Calculations with PBE in Quantum ESPRESSO 7.5 give the electron affinity, surface energy and ionisation energy of the 16 films that contain fluorine shown in the table.

| crystal | crystal structure | film | electron affinity (eV) | surface energy (J/m²) | ionisation energy (eV) |
|---|---|---|---|---|---|
| BePdF6(11-20) | R-3 | 7.2 Å | 9.253 | 0.4 | 9.3 |
| CdF2(111) | fluorite | 15.9 Å | 5.302 | 0.3 | 8.3 |
| Rb2LiFeF6(11-20) | P-3m1 | 9.1 Å | 4.889 | 0.2 | 5.8 |
| MgZnF4(100) | Cmmm | 6.7 Å | 4.785 | 0.4 | 9.2 |
| CsSbF6(11-20) | R-3 | 12.2 Å | 4.427 | 0.1 | 9.4 |
| RbNaTiF6(110) | F-43m | 9.0 Å | 4.071 | 0.3 | 8.3 |
| Cs2TlFeF6(110) | Fm-3m | 6.6 Å | 3.767 | 0.2 | 5.4 |
| Cs2GaAgF6(110) | Fm-3m | 12.7 Å | 3.729 | 0.3 | 6.4 |
| SrAgSeF(100) | P4/nmm | 4.2 Å | 3.376 | 0.5 | 4.4 |
| YTeF(100) | P4/nmm | 6.1 Å | 2.852 | 0.6 | 4.1 |
| Ca2PbF6(10-10) | P-3m1 | 13.9 Å | 1.942 | 0.5 | 6.7 |
| KCaCO3F(11-20) | P-6m2 | 5.2 Å | 1.721 | 0.4 | 5.6 |
| CaF2(111) | fluorite | 9.4 Å | 1.448 | 0.4 | 8.0 |
| LaOF(110) | half-Heusler | 8.2 Å | 1.105 | 0.6 | 4.9 |
| CaHF(110) | half-Heusler | 9.7 Å | 1.019 | 0.5 | 4.8 |
| Cs2HF(11-20) | R-3m | 4.4 Å | 0.726 | 0.2 | 3.1 |

Reading down the ionisation energy column, the highest value is that of CsSbF6(11-20), 9.4 eV, and the lowest value is that of Cs2HF(11-20), 3.1 eV. Crystals with a larger electron affinity tend to have a higher ionisation energy as well.

Compare Cs2TlFeF6(110) and CaF2(111): the electron affinity is 3.767 eV for Cs2TlFeF6(110) and 1.448 eV for CaF2(111), so Cs2TlFeF6(110) has the larger electron affinity. Its ionisation energy, however, is lower: 5.4 eV against 8.0 eV. Another counterexample follows from the values for CdF2(111) and CsSbF6(11-20). The electron affinity is 5.302 eV for CdF2(111) and 4.427 eV for CsSbF6(11-20), and the ionisation energy is 8.3 eV for CdF2(111) and 9.4 eV for CsSbF6(11-20), so CdF2(111) has the larger electron affinity but its ionisation energy is lower.